**A comparison of shear modulus, minimum optical phonon frequency and formation energy across crystals of space group R3 that contain oxygen**

For this report I calculated the shear modulus, minimum optical phonon frequency and formation energy of 13 crystals of space group R3 that contain oxygen, using SevenNet-l3i5 in SevenNet 0.13.0, and the results are gathered in the table below.

| crystal | shear modulus (GPa) | min. optical phonon at Γ (cm⁻¹) | formation energy (eV/atom) |
|---|---|---|---|
| PbSb2O6 | 17.8 | 29 | −1.177 |
| NaNb2AgO6 | 23.7 | 62 | −2.093 |
| KLiTa2O6 | 24.4 | 71 | −2.640 |
| CaZnSn2O6 | 43.4 | 91 | −1.878 |
| LaScAlBiO6 | 44.9 | 90 | −2.623 |
| LiTa2AuO6 | 52.4 | 49 | −2.188 |
| MgZnSn2O6 | 56.4 | 116 | −1.796 |
| YGa2InO6 | 60.6 | 137 | −2.140 |
| LuGaIn2O6 | 64.6 | 117 | −2.120 |
| Sc2AlBiO6 | 69.0 | 127 | −2.756 |
| MgZnGe2O6 | 70.5 | 122 | −1.841 |
| Al4GaBi3O12 | 77.6 | 75 | −2.105 |
| MgZnSi2O6 | 91.6 | 152 | −2.411 |

MgZnSi2O6 comes out with the highest shear modulus in the table, 91.6 GPa, whilst PbSb2O6 has the lowest shear modulus, 17.8 GPa. The data suggest that the minimum optical phonon frequency tends to increase with the shear modulus, even if not every crystal follows this.

One exception concerns Al4GaBi3O12 and YGa2InO6. The shear modulus is higher for Al4GaBi3O12 (77.6 GPa) than for YGa2InO6 (60.6 GPa), while the minimum optical phonon frequency of Al4GaBi3O12, at 75 cm⁻¹, is lower than that of YGa2InO6, at 137 cm⁻¹. A further exception is found with LiTa2AuO6 and KLiTa2O6. Here LiTa2AuO6 has the higher shear modulus (52.4 GPa against 24.4 GPa), yet its minimum optical phonon frequency is lower than that of KLiTa2O6 (49 cm⁻¹ against 71 cm⁻¹). For the 3 crystals that contain magnesium, the average shear modulus comes to 72.8 GPa, against 47.8 GPa for the remaining crystals.